The formation energy and effective hole mass in the following table are calculated values. They were obtained with r2SCAN+D3(BJ) in VASP 6.6.1 for 19 crystals that contain selenium. Keep in mind that the mean atomic mass is given by the formula. It is not an output of the calculations.

| crystal | structure | formation energy (eV/atom) | hole mass (mₑ) | mean atomic mass (u) |
|---|---|---|---|---|
| BiSbTe2Se | P2_1/m | −0.27 | 0.140 | 132.98 |
| Ga2In4TeSe5 | Cm | −0.60 | 0.238 | 93.43 |
| GaInTeSe | P6_3mc | −0.47 | 0.243 | 97.78 |
| In4Se3S | P-6m2 | −0.68 | 0.258 | 91.03 |
| Ga2TeSe | R3m | −0.52 | 0.272 | 86.50 |
| Hf2Se3S | Pm | −1.65 | 0.293 | 104.33 |
| HfSn4Se10 | P-3m1 | −0.66 | 0.318 | 96.20 |
| In4SeS3 | P-6m2 | −0.72 | 0.322 | 79.30 |
| GaInSeS | P6_3mc | −0.70 | 0.334 | 73.89 |
| Ga4Se3S | Cm | −0.71 | 0.362 | 68.48 |
| Sn3Se5S | Cm | −0.46 | 0.442 | 87.01 |
| Sr4Se3S | Pm-3m | −2.43 | 0.474 | 77.43 |
| ZrHf3Se8 | C2/m | −1.57 | 0.539 | 104.87 |
| Sb8Te5SeS6 | Pm | −0.23 | 0.616 | 94.17 |
| Zr2SeS3 | Cm | −1.79 | 0.720 | 59.60 |
| WMoSeS3 | Cm | −0.94 | 0.737 | 75.82 |
| W3MoTe2Se6 | Pm | −0.51 | 1.004 | 114.71 |
| Se2C | Pnma | 0.66 | 1.143 | 56.65 |
| H8SeC13 | P2/c | 0.01 | 4.474 | 11.05 |

The formation energy and the effective hole mass vary here without any evident relation to each other. The formation energy ranges from −2.43 eV/atom for Sr4Se3S to 0.66 eV/atom for Se2C. On average, the formation energy is −1.29 eV/atom for the 3 crystals that contain hafnium. For the remaining crystals it is −0.65 eV/atom.